Screening point defects in crystals that contain silicon by density of states near the Fermi level, outward shift of the neighbours and maximum shift of a host atom

The density of states near the Fermi level, outward shift of the neighbours and maximum shift of a host atom shown below for 14 point defects in crystals that contain silicon were calculated with PBE, with every run done in VASP 6.6.1.

<table>
<tr><th>crystal</th><th>crystal structure</th><th>defect</th><th>DOS within 0.4 eV of the Fermi level (states/eV per atom)</th><th>mean outward shift of neighbours (Å)</th><th>max. shift of a host atom (Å)</th></tr>
<tr><td>Si5Ge2SnC4</td><td>P3m1</td><td>C vacancy (site 3 of 4), cell of 35 atoms</td><td>0.19</td><td>−0.19</td><td>1.1</td></tr>
<tr><td>Si2GeC</td><td>P-4m2</td><td>C vacancy, cell of 31 atoms</td><td>0.27</td><td>−0.16</td><td>0.3</td></tr>
<tr><td>Ti3IrSi4</td><td>Pm</td><td>Ti vacancy (site 1 of 3), cell of 31 atoms</td><td>0.56</td><td>−0.15</td><td>0.2</td></tr>
<tr><td>PdPt3Si4</td><td>Pm</td><td>Pd vacancy, cell of 31 atoms</td><td>0.27</td><td>−0.11</td><td>0.2</td></tr>
<tr><td>NiPt3Si4</td><td>I4mm</td><td>Pt vacancy (6-fold site), cell of 31 atoms</td><td>0.27</td><td>−0.06</td><td>0.2</td></tr>
<tr><td>Si4GeC3</td><td>Cm</td><td>C vacancy (site 3 of 3), cell of 31 atoms</td><td>0.11</td><td>−0.04</td><td>0.4</td></tr>
<tr><td>Ta5Si3</td><td>P6_3/mcm</td><td>Si-on-Ta antisite (8-fold site), cell of 32 atoms</td><td>0.63</td><td>−0.03</td><td>0.1</td></tr>
<tr><td>TiMoSi2</td><td>Pmn2_1</td><td>Si vacancy (next to 3 Mo, 2 Si and 4 Ti), cell of 31 atoms</td><td>0.65</td><td>−0.02</td><td>0.2</td></tr>
<tr><td>SiGeSn</td><td>P3m1</td><td>Si vacancy (next to 3 Ge and 1 Sn), cell of 23 atoms</td><td>0.16</td><td>−0.01</td><td>0.5</td></tr>
<tr><td>ScNi2Si2</td><td>I4/mmm</td><td>Ni-on-Si antisite, cell of 25 atoms</td><td>0.68</td><td>0.00</td><td>0.0</td></tr>
<tr><td>Cr3Si</td><td>Pm-3n</td><td>Si-on-Cr antisite, cell of 32 atoms</td><td>0.73</td><td>0.01</td><td>0.0</td></tr>
<tr><td>MoSi2C3</td><td>P3m1</td><td>C vacancy (site 2 of 6), cell of 47 atoms</td><td>0.29</td><td>0.08</td><td>0.1</td></tr>
<tr><td>CoNi3Si8</td><td>Cmmm</td><td>Si-on-Ni antisite (site 1 of 2), cell of 24 atoms</td><td>0.28</td><td>0.08</td><td>0.1</td></tr>
<tr><td>PtSi4</td><td>P4/nbm</td><td>Si-on-Pt antisite, cell of 40 atoms</td><td>0.36</td><td>0.09</td><td>0.1</td></tr>
</table>

Sorting the table by density of states near the Fermi level shows the maximum shift of a host atom mostly decreasing as the density of states near the Fermi level increases. The trend has exceptions. The Si vacancy in TiMoSi2 has a higher density of states near the Fermi level than the C vacancy in MoSi2C3 (0.65 states/eV per atom against 0.29 states/eV per atom), yet its maximum shift of a host atom, 0.2 Å, is larger than that of the C vacancy in MoSi2C3, 0.1 Å.

Of all the crystals in the table, the Si-on-Cr antisite in Cr3Si has the highest density of states near the Fermi level (0.73 states/eV per atom) and the C vacancy in Si4GeC3 has the lowest density of states near the Fermi level (0.11 states/eV per atom). The 4 crystals that contain germanium have a mean density of states near the Fermi level of 0.18 states/eV per atom, compared with 0.47 states/eV per atom for the rest.